Table of density, band gap and effective electron mass for crystals of space group F-43m

I ran LAK calculations in VASP 6.6.1 for 14 crystals of space group F-43m. The table gives their density, band gap and effective electron mass.

```
crystal	density (g/cm³)	band gap (eV)	electron mass (mₑ)
BaSrHfTiO6	6.7	3.01	0.763
KLaHfTiO6	6.4	2.99	0.715
NaLaHfTiO6	6.3	3.05	0.713
LiLaHfTiO6	6.1	3.06	0.712
NaSrHfNbO6	5.9	3.02	0.574
BaSrZrHfO6	6.7	4.11	0.533
SnSiO4	2.6	3.70	0.512
GeCO4	2.7	4.01	0.501
BaSrZrSnO6	6.1	5.12	0.461
BaSrZrPbO6	6.7	2.70	0.373
SrTaSbO6	6.6	3.83	0.366
TaPbSbO6	8.1	3.60	0.354
CsRbPtI6	5.1	0.72	0.346
GeSnO4	2.8	2.94	0.331
```

BaSrHfTiO6 comes out with the largest effective electron mass, 0.763 mₑ. At the other end is GeSnO4, with 0.331 mₑ. Knowing the density of a crystal here tells you little about its effective electron mass. 4 crystals in the table contain titanium. Their mean effective electron mass is 0.726 mₑ, against 0.435 mₑ for the others. Moving one element down its group, we get LiLaHfTiO6 0.712 mₑ, NaLaHfTiO6 0.713 mₑ, KLaHfTiO6 0.715 mₑ. The effective electron mass is higher at each step.